# Maximum gap near the Fermi level and change in volume per atom for a set of point defects in crystals that contain titanium

Below are 11 point defects in crystals that contain titanium with their maximum gap near the Fermi level and change in volume per atom. I computed every value in the unnamed plane-wave code at the r2SCAN level.

```
crystal    crystal structure                      defect  max. gap near the Fermi level (eV)  change in volume (%)
TiAl2O5                 Cmcm   S-doped, cell of 48 atoms                                2.78                  4.58
MgTi2O5                 Cmcm   S-doped, cell of 48 atoms                                2.44                  2.42
TiSiC2                    Cm                      10% Sb                                0.92                  2.07
SrTiO3                I4/mcm                      25% Bi                                2.81                  1.66
ZrTiO4                Pmc2_1   N-doped, cell of 24 atoms                                1.98                  0.63
TiO2                I4_1/amd  Pd-doped, cell of 30 atoms                                1.96                  0.52
Zr2HfTiO8              I-42m   F-doped, cell of 24 atoms                                3.36                  0.52
TiZnO3                   R-3  Ga-doped, cell of 40 atoms                                3.33                 −0.31
PbTiO3                  P4mm  Sc-doped, cell of 40 atoms                                2.16                 −0.38
Ti2FeCuO6                 R3  Ga-doped, cell of 40 atoms                                0.25                 −0.52
BaTiO3                  Amm2                    12.5% Lu                                2.62                 −2.37
```

I find the largest change in volume per atom for S-doped TiAl2O5 (4.58 %) and the smallest change in volume per atom for BaTiO3 with 12.5% Lu (−2.37 %). I could not find a clear link between the change in volume per atom and the maximum gap near the Fermi level in these data.